**Calculated minimum direct gaps of crystals of three elements**

This table holds calculated values for 14 crystals of three elements. It gives their minimum direct gaps. vdW-DF-cx in VASP was used. The structures come from an earlier relaxation with r2SCAN. Note on the mean atomic mass: it is taken from the formula. It was not calculated.

| crystal | structure | minimum direct gap (eV) | mean atomic mass (u) |
|---|---|---|---|
| TaVO5 | I4mm | 0.2 | 45 |
| Li3SbO4 | P-43n | 2.4 | 26 |
| Cd2TeSe | I-42d | 0.5 | 108 |
| AgC2N3 | Cmcm | 3.2 | 29 |
| AlB5N6 | P3m1 | 4.7 | 14 |
| SiGe3O8 | Pmmm | 2.5 | 31 |
| LiBC | P6_3/mmc | 1.4 | 10 |
| MgZnS2 | I-42d | 2.7 | 38 |
| Si5GeN8 | Pm | 4.3 | 23 |
| V2MoO8 | Cmm2 | 1.4 | 30 |
| BaZrS3 | Pnma | 0.7 | 65 |
| LiNbO3 | R3c | 3.6 | 30 |
| Cd6TeS5 | C2 | 0.8 | 80 |
| TiGe3O8 | Pmmm | 1.3 | 33 |

The minimum direct gap is largest for AlB5N6 (4.7 eV) and smallest for TaVO5 (0.2 eV). Crystals with a larger minimum direct gap mostly have a lower mean atomic mass.

One exception is LiNbO3. It has a larger minimum direct gap than LiBC (3.6 eV against 1.4 eV), but a higher mean atomic mass (30 u against 10 u). Mean minimum direct gap of the 3 crystals that contain nitrogen: 4.1 eV. Mean minimum direct gap of the others: 1.6 eV.